# Gap between filled and empty levels and maximum atomic spin moment for a set of point defects in crystals that contain titanium

Below are 9 point defects in crystals that contain titanium. Their gap between filled and empty levels and maximum atomic spin moment were calculated using PW91 as implemented in SIESTA. The geometries used here come from an earlier relaxation with PBE.

| crystal | crystal structure | defect | gap between filled and empty levels (eV) | max. spin moment of an atom (μB) |
|---|---|---|---|---|
| Ti3MnO8 | P6_3mc | Mn-on-Ti antisite, cell of 24 atoms | 1.5 | 2.8 |
| TiCoO3 | R-3 | Hf-doped, cell of 40 atoms | 0.0 | 2.6 |
| Ti2CdNiO6 | R3 | Bi-doped, cell of 40 atoms | 0.0 | 1.5 |
| ZrHfTi2O8 | I-4m2 | Ti vacancy (site 2 of 2), cell of 35 atoms | 0.2 | 0.8 |
| Zr2HfTiO8 | Pm | Li interstitial, cell of 25 atoms | 0.1 | 0.7 |
| Zr2HfTiSi4O16 | C2 | Si vacancy (site 1 of 3), cell of 23 atoms | 0.6 | 0.7 |
| Mg2TiGeO6 | R3 | N-doped, cell of 40 atoms | 1.1 | 0.7 |
| Hf3TiO8 | I-42m | Ta-doped, cell of 24 atoms | 0.0 | 0.4 |
| BaTiAl2O6 | R-3 | Ge-doped, cell of 40 atoms | 0.1 | 0.3 |

Across these crystals, the maximum atomic spin moment shows no clear trend with the gap between filled and empty levels.